This brief covers 12 films with (100) faces. Their ionisation energy, band gap and electron affinity were calculated with HSE06@PBE, run in GPAW. The crystal structures had been relaxed beforehand with r2SCAN.

| crystal | crystal structure | film | ionisation energy (eV) | band gap (eV) | electron affinity (eV) |
|---|---|---|---|---|---|
| HfSnO4(100) | Cmmm | 10.1 Å | 8.5 | 2.8 | 5.64 |
| In2O3(100) | C2/m | 11.6 Å | 7.4 | 2.1 | 5.37 |
| Pb2SeS(100) | P4/nmm | 6.4 Å | 4.9 | 1.1 | 3.77 |
| AlInAs2(100) | Pmn2_1 | 4.2 Å | 5.8 | 2.4 | 3.47 |
| MgZn2Te3(100) | Imm2 | 6.5 Å | 5.9 | 2.5 | 3.39 |
| AlGa2N3(100) | Imm2 | 9.5 Å | 6.6 | 3.2 | 3.37 |
| BaCdSbF(100) | P4/nmm | 6.8 Å | 3.5 | 0.9 | 2.55 |
| HfO2(100) | Pca2_1 | 10.4 Å | 8.3 | 6.0 | 2.34 |
| LaHS(100) | P4/nmm | 4.1 Å | 5.9 | 3.7 | 2.20 |
| Al2O3(100) | C2/m | 5.8 Å | 8.3 | 6.2 | 2.16 |
| SrHBr(100) | P4/nmm | 12.5 Å | 5.9 | 4.7 | 1.22 |
| YOF(100) | P4/nmm | 7.6 Å | 6.6 | 5.5 | 1.10 |

Al2O3(100) has the largest band gap (6.2 eV), while BaCdSbF(100) has the smallest band gap (0.9 eV). Where the band gap is larger, the electron affinity is mostly smaller. For HfSnO4(100) and BaCdSbF(100) the order is different: HfSnO4(100) has the larger band gap (2.8 eV versus 0.9 eV), while its electron affinity (5.64 eV) is larger than that of BaCdSbF(100) (2.55 eV). Splitting the table, the 5 crystals that contain oxygen give a mean band gap of 4.5 eV, and the rest give 2.6 eV.